The table lists 7 films that contain sulfur together with their electron affinity and band gap. All values were calculated with HSEsol in the unnamed plane-wave code. The geometries used here come from an earlier relaxation with PBE.

| crystal | crystal structure | film | electron affinity (eV) | band gap (eV) |
|---|---|---|---|---|
| PbS(001) | rock salt | 6.0 Å | 2.74 | 2.233 |
| SnPb4S5(100) | I4/mmm | 8.5 Å | 3.21 | 1.695 |
| Si2SO3(100) | – | 8 Å, S at the surface | 3.40 | 1.598 |
| Zn2Cd3S5(010) | Cm | 4.0 Å | 3.45 | 3.263 |
| ZnS(10-10) | P6_3mc | 10.0 Å | 3.60 | 2.948 |
| Li5Ga5Te8S2(11-20) | – | 11 Å, S at the surface | 4.26 | 1.478 |
| ZnHg2SeS2(11-20) | P3m1 | 8.3 Å | 4.52 | 1.726 |

The band gap ranges from 1.478 eV for Li5Ga5Te8S2(11-20) to 3.263 eV for Zn2Cd3S5(010). So Zn2Cd3S5(010) has the largest value, and Li5Ga5Te8S2(11-20) has the smallest. Sorting by the band gap does not put the electron affinity in any clear order. The two quantities appear unrelated here. Compare SnPb4S5(100) and ZnHg2SeS2(11-20). Their band gaps are nearly equal, 1.695 eV and 1.726 eV. Their electron affinities differ clearly, 3.21 eV against 4.52 eV.